Comparing band gap, interlayer binding energy and layer spacing across sheets that contain sulfur

The table gives calculated band gap, interlayer binding energy and layer spacing for 6 sheets that contain sulfur. The calculations were done in VASP at the PBE+D3(BJ) level.

| crystal | form | band gap (eV) | binding energy of the two layers (J/m²) | layer spacing (Å) |
|---|---|---|---|---|
| BiSbTe2S | parallel, Te over Te | 0.65 | 0.2447 | 10.764 |
| GaInS2 | parallel, S over a deeper S | 1.35 | 0.2828 | 7.868 |
| GeSeS | parallel, S over Se | 0.00 | 0.2240 | 6.560 |
| HfSeS | parallel, S over Se | 0.60 | 0.2693 | 6.518 |
| NbSeS | turned 180°, Se over a hollow | 0.00 | 0.5884 | 5.979 |
| PtSeS | parallel, S over Pt | 0.79 | 0.4326 | 5.467 |

In general, the layer spacing goes down as the interlayer binding energy goes up, although not in every case. BiSbTe2S and GeSeS depart from this pattern. The interlayer binding energy is higher for BiSbTe2S (0.2447 J/m²) than for GeSeS (0.2240 J/m²), yet the layer spacing of BiSbTe2S, at 10.764 Å, is larger than the 6.560 Å found for GeSeS. The interlayer binding energy ranges from 0.2240 J/m² for GeSeS up to 0.5884 J/m² for NbSeS.